## Computed density of states near the Fermi level and distance to the site's neighbours for a set of point defects in crystals that contain aluminium

Listed below are density of states near the Fermi level and distance to the site's neighbours for 13 point defects in crystals that contain aluminium. None of the values is measured, since all come from r2SCAN calculations in VASP.

```
crystal	crystal structure	defect	DOS within 0.4 eV of the Fermi level (states/eV per atom)	mean distance to neighbours (Å)
Ba5Al5Pb	P-6m2	Sr-doped, cell of 33 atoms	0.37	3.503
TiNbAlC	P-6m2	Sn-doped, cell of 32 atoms	0.36	2.994
Al4Ag3	I4/mmm	B-doped, cell of 35 atoms	0.32	2.958
La3Al11	Immm	9.09% Zn	0.30	2.917
ThAlRh	P-62m	16.7% Zn	0.64	2.818
Ti3Al2Cu2	I4mm	10% Pt	0.64	2.735
Al5Co2	P6_3/mmc	Ni-doped, cell of 28 atoms	0.41	2.727
AlInSbAs	R3m	25% Si	0.43	2.724
AlNi	P3m1	16.7% Fe	0.57	2.626
Al2Cu2Rh	R3m	25% Si	0.43	2.604
SrAl2GaAs	P3m1	Ge-doped, cell of 30 atoms	0.21	2.537
Al2CuRh	P4/mmm	25% Fe	0.32	2.505
Al5GaAs3N3	P3m1	20% Hg	0.16	2.246
```

Of the crystals listed, Sr-doped Ba5Al5Pb has the largest distance to the site's neighbours, at 3.503 Å. The smallest distance to the site's neighbours belongs to Al5GaAs3N3 with 20% Hg, at 2.246 Å. Knowing the distance to the site's neighbours of a crystal in this table says little about its density of states near the Fermi level. Averaged over the 3 crystals that contain arsenic, the distance to the site's neighbours is 2.502 Å. For the rest of the table the mean is 2.839 Å. With 2.735 Å and 2.724 Å, the distances to the site's neighbours of Ti3Al2Cu2 with 10% Pt and AlInSbAs with 25% Si are close. Their densities of states near the Fermi level of 0.64 states/eV per atom and 0.43 states/eV per atom are not.